This entry collects maximum gap near the Fermi level and maximum atomic spin moment of 12 point defects in crystals that contain nitrogen. We calculated everything with LDA, using SIESTA 5.4.2. All geometries had been relaxed with PBEsol before this step.

```
crystal     crystal structure                                      defect  max. gap near the Fermi level (eV)  max. spin moment of an atom (μB)
Si3Ge3N8                   R3            N interstitial, cell of 29 atoms                               1.065                             0.362
MgZnSi2N4                  Pc                Mg vacancy, cell of 31 atoms                               3.316                             0.384
GaAlN2                   P3m1           Ga interstitial, cell of 37 atoms                               1.333                             0.217
InAlN2                   P3m1                  Co-doped, cell of 36 atoms                               0.495                             2.668
Li3N                   P6/mmm  Li vacancy (2-fold site), cell of 31 atoms                               1.149                             0.378
Mg2SiSnN4                 I-4                  Cu-doped, cell of 32 atoms                               1.531                             0.433
Sc6InN7                  R-3m  Sc vacancy (site 1 of 3), cell of 41 atoms                               0.514                             0.128
Al3GaIn2N6                 Cm  Al vacancy (site 2 of 3), cell of 35 atoms                               1.212                             0.617
Si5GeN8                   I-4            N interstitial, cell of 29 atoms                               1.626                             0.436
Ga3AlN4                    Pm                  Pb-doped, cell of 32 atoms                               1.453                             0.183
AlIn2N3                Cmc2_1  In vacancy (site 2 of 2), cell of 23 atoms                               0.253                             0.735
Sr2BBrN2                 R-3m                   O-doped, cell of 24 atoms                               2.376                             0.318
```

There is no obvious pattern linking maximum gap near the Fermi level to maximum atomic spin moment among these crystals. Co-doped InAlN2 comes out with the largest maximum atomic spin moment, 2.668 μB. The smallest maximum atomic spin moment belongs to the Sc vacancy in Sc6InN7, at 0.128 μB.